Effective hole mass and electronic permittivity of crystals of three elements

The table lists effective hole mass and electronic permittivity for 7 crystals of three elements. All values were calculated with LDA in VASP 6.6.1.

```json
[
  {"crystal": "TiPtSn", "structure": "half-Heusler", "hole mass (mₑ)": 0.74, "electronic relative permittivity": 19.929},
  {"crystal": "Sc3Ga2N5", "structure": "C2/m", "hole mass (mₑ)": 0.47, "electronic relative permittivity": 9.635},
  {"crystal": "SiCO4", "structure": "Cmmm", "hole mass (mₑ)": 1.38, "electronic relative permittivity": 4.998},
  {"crystal": "TaSbO5", "structure": "Pm", "hole mass (mₑ)": 1.96, "electronic relative permittivity": 4.582},
  {"crystal": "CsKO", "structure": "half-Heusler", "hole mass (mₑ)": 2.01, "electronic relative permittivity": 4.072},
  {"crystal": "Si3GeO8", "structure": "Immm", "hole mass (mₑ)": 1.23, "electronic relative permittivity": 3.604},
  {"crystal": "MgSiO3", "structure": "C2/m", "hole mass (mₑ)": 2.40, "electronic relative permittivity": 2.963}
]
```

As a rule, where the electronic permittivity is higher, the effective hole mass is smaller. TaSbO5 and Si3GeO8 go against this. TaSbO5 has the higher electronic permittivity (4.582 against 3.604), yet its effective hole mass is larger: 1.96 mₑ against 1.23 mₑ. The effective hole mass ranges from 0.47 mₑ for Sc3Ga2N5 to 2.40 mₑ for MgSiO3.